For 13 crystals of space group I-4m2, the minimum direct gap, formation energy and mean nearest-neighbour distance were calculated with PBEsol using VASP, and the results are collected in the table below.

| crystal | minimum direct gap (eV) | formation energy (eV/atom) | mean nearest-neighbour distance (Å) |
|---|---|---|---|
| Mg3TeSe2 | 2.028 | -1.07 | 2.62 |
| Zn5Te4Se | 1.089 | -0.44 | 2.58 |
| Mg5Se4S | 2.594 | -1.25 | 2.54 |
| SiGe9 | 0.256 | 0.01 | 2.44 |
| Al2Ga2InP5 | 1.232 | -0.42 | 2.38 |
| Si7Ge3 | 0.298 | 0.01 | 2.38 |
| Mg4AsNCl2 | 1.369 | -1.01 | 2.35 |
| Zn7Se2S5 | 1.713 | -0.76 | 2.34 |
| Al2BAs2P | 0.953 | -0.18 | 2.26 |
| Sc5In2N7 | 1.743 | -1.23 | 2.10 |
| HfSi2C3 | 0.250 | -0.05 | 1.95 |
| Hf2SiSnO8 | 3.469 | -2.86 | 1.84 |
| YNbSiGeO8 | 3.148 | -2.73 | 1.77 |

As the formation energy becomes higher, the minimum direct gap mostly becomes smaller, with some exceptions. Compare Si7Ge3 with HfSi2C3: Si7Ge3 has the higher formation energy (0.01 eV/atom against -0.05 eV/atom) but the larger minimum direct gap (0.298 eV against 0.250 eV).